Films that contain tungsten: surface energy and mean nearest-neighbour distance

For 17 films that contain tungsten, the surface energy and mean nearest-neighbour distance were calculated with PET-OMat-S in UPET and are given in the table.

```
crystal        crystal structure    film  surface energy (J/m²)  mean nearest-neighbour distance (Å)
W3Si4Ge2(010)               Fmm2   6.9 Å                  1.672                               2.5762
WMo2Si6(001)                C222  19.7 Å                  1.607                               2.5306
TaW(010)                    P2/m  11.3 Å                  2.695                               2.7110
Rh2WO6(001)             P4_2/mnm  18.0 Å                  1.432                               1.9567
FeW3(110)                  Fm-3m   8.7 Å                  2.724                               2.5903
NbWMo2(010)                 Cmmm   6.7 Å                  2.788                               2.7144
WSbP(010)                 Cmc2_1  18.1 Å                  0.861                               2.4991
NbCrW2P2(110)               P4mm   4.5 Å                  1.763                               2.4060
TaW2Si6(001)                Fmmm  20.7 Å                  2.007                               2.6104
WSBr(001)                  F-43m  10.1 Å                  0.197                               2.4964
BaWO4(110)              I4_1/amd   8.5 Å                  0.357                               1.9644
NbWMo(010)                  Fmm2   4.6 Å                  2.632                               2.6006
NbW3(010)                   Cmmm   9.0 Å                  2.961                               2.7119
NiW(110)                  P4/mmm   9.3 Å                  2.741                               2.5787
V2W3(110)                   C2/m  12.3 Å                  3.170                               2.5709
ZnWO4(001)                  P2/c   4.9 Å                  0.734                               1.8329
TaV2W3(010)                 Cmmm   8.9 Å                  2.784                               2.6627
```

The surface energy ranges from 0.197 J/m² for WSBr(001) to 3.170 J/m² for V2W3(110). Where the mean nearest-neighbour distance is larger, the surface energy is usually higher too. TaW(010) does not follow this tendency. Compared with V2W3(110), it has the larger mean nearest-neighbour distance (2.7110 Å against 2.5709 Å), but the lower surface energy (2.695 J/m² against 3.170 J/m²). TaW2Si6(001) and NiW(110) also run counter to the tendency, since for TaW2Si6(001) a larger mean nearest-neighbour distance (2.6104 Å vs. 2.5787 Å for NiW(110)) is accompanied by a lower surface energy (2.007 J/m² vs. 2.741 J/m² for NiW(110)). A similar mean nearest-neighbour distance does not imply a similar surface energy: W3Si4Ge2(010) and V2W3(110) have 2.5762 Å and 2.5709 Å but 1.672 J/m² and 3.170 J/m².